**Sheets that contain selenium compared by band gap, electron affinity and ionisation energy**

Here you will find 9 sheets that contain selenium, each with its band gap, electron affinity and ionisation energy as calculated in VASP 6.6.1 at the LAK level. The crystal structures were relaxed with PBE+D3(BJ) before these calculations.

```
crystal                      form  band gap (eV)  electron affinity (eV)  ionisation energy (eV)
WSe2                 single layer            1.8                    3.36                   5.194
MoSe2                single layer            1.7                    3.74                   5.454
Mo2Se3S                  2 layers            1.4                    4.22                   5.594
HfSe2                    4 layers            0.9                    4.95                   5.839
In2SeS                   2 layers            2.2                    3.65                   5.874
GaSe      turned 180°, Se over Se            2.5                    3.42                   5.888
HfSeS                single layer            1.3                    4.86                   6.125
GeSn2Se6                 2 layers            0.9                    5.28                   6.163
Bi2TeSe2             single layer            1.8                    4.42                   6.188
```

With an electron affinity of 3.36 eV, WSe2 is very close to GaSe at 3.42 eV. In band gap, however, the two are well apart, at 1.8 eV and 2.5 eV. In general, where the electron affinity is larger, the band gap is smaller, with some exceptions. It does not hold for In2SeS and WSe2. Here the crystal with the larger electron affinity, In2SeS (3.65 eV against 3.36 eV), is also the one whose band gap is larger (2.2 eV against 1.8 eV).